For 14 sheets that contain mercury we calculated the ionisation energy, electron affinity and band gap with HSE06@PBE, using GPAW. The results are collected in the table below. The structures used here were first relaxed with PBEsol. The tabulated values were then calculated on those fixed structures.

```
crystal   ionisation energy (eV)  electron affinity (eV)  band gap (eV)
HgBiSeS2                    5.41                   4.048          1.363
HgBiSe2S                    5.60                   4.277          1.324
HgSbSe3                     5.98                   4.757          1.227
HgPSe2S                     6.30                   3.983          2.322
ZnHgI4                      6.46                   4.572          1.890
NbHgSeS2                    6.48                   4.236          2.248
HgPSeS2                     6.49                   3.829          2.662
TaHgSeS2                    6.61                   4.189          2.423
HgSbS3                      6.80                   4.625          2.176
HgPbBr4                     7.29                   4.386          2.901
HgGeBr6                     7.56                   5.079          2.484
CdHgBr4                     7.71                   4.297          3.418
ZnHgCl4                     8.32                   4.302          4.016
HgGeCl6                     8.42                   4.626          3.798
```

The table shows a positive tendency between ionisation energy and band gap. A higher ionisation energy mostly comes with a larger band gap. HgSbSe3 and HgBiSeS2 go against this tendency. The ionisation energy of HgSbSe3 (5.98 eV) is higher than that of HgBiSeS2 (5.41 eV), yet its band gap (1.227 eV) is smaller than the band gap of HgBiSeS2 (1.363 eV).